Results: lattice parameter a and density of crystals of the Cu3Au type

The table below lists the lattice parameter a and density of 15 crystals of the Cu3Au type, all calculated with r2SCAN in the unnamed code.

```
crystal   a (Å)  density (g/cm³)
ThY3     5.0762            6.332
Th3Na    5.0337            9.354
ThBi3    4.9543           11.730
LaPb3    4.9489           10.419
ThTl3    4.8024           12.671
TmMg3    4.6909            3.891
Sc3In    4.5246            4.476
NdGa3    4.3287            7.235
NbCd3    4.2715            9.165
CdPt3    4.0042           18.034
Zn3Al    3.9023            6.235
CuPt3    3.8632           18.686
Cu3Ge    3.6724            8.826
FeCu3    3.6172            8.648
Ni3Cu    3.4968            9.306
```

Across these crystals, the density and the lattice parameter a do not appear to be related in any obvious way. Taking only the 4 crystals that contain copper, the mean lattice parameter a is 3.6624 Å. For the others it is 4.5943 Å.